Data on band gap, density and volume per atom for crystals of space group P1

The table lists band gap, density and volume per atom for 15 crystals of space group P1, calculated with PBE in the unnamed plane-wave code. The mean atomic mass follows directly from the formula of each crystal and is not a result of the calculations.

| crystal | mean atomic mass (u) | band gap (eV) | density (g/cm³) | volume per atom (Å³) |
|---|---|---|---|---|
| ZrTiAl2O7 | 27.73 | 2.2 | 4.43 | 10.38 |
| Cu5AgOs2 | 100.76 | 0.0 | 12.44 | 13.45 |
| CoSi | 43.51 | 0.0 | 6.64 | 10.87 |
| Cu5AgRhIr4Ru | 116.54 | 0.0 | 14.11 | 13.71 |
| HfO2 | 70.16 | 4.7 | 10.22 | 11.40 |
| AgPd3Pt5Rh2Ru5 | 132.11 | 0.0 | 14.79 | 14.84 |
| Be2SeO4 | 23.00 | 3.5 | 3.12 | 12.24 |
| Sc3In5N4O4 | 51.81 | 1.2 | 5.36 | 16.04 |
| Mg2ZnCd9S6O6 | 58.92 | 0.5 | 4.96 | 19.73 |
| Co8CuPd3Rh3Ru | 79.00 | 0.0 | 10.27 | 12.78 |
| Al8O11 | 20.62 | 3.6 | 3.74 | 9.16 |
| TiC | 29.94 | 0.0 | 4.54 | 10.94 |
| Ge9Sn5C6 | 65.96 | 0.0 | 5.88 | 18.63 |
| HfSi3O8 | 32.56 | 5.0 | 2.92 | 18.51 |
| ZnInCdAgSe4 | 89.55 | 0.1 | 5.34 | 27.84 |

Where the density is higher, the band gap is mostly smaller. An exception is HfO2: its density is higher than that of TiC (10.22 g/cm³ against 4.54 g/cm³), but its band gap is larger (4.7 eV against 0.0 eV). Splitting the table into the 7 crystals that contain oxygen and the rest gives a mean band gap of 3.0 eV for the first group and 0.0 eV for the second. HfO2 and Co8CuPd3Rh3Ru have nearly the same density (10.22 g/cm³ and 10.27 g/cm³), but their band gap differs clearly: 4.7 eV and 0.0 eV.

Volumes from PBE tend to be slightly larger than measured ones, so the densities are slightly too low.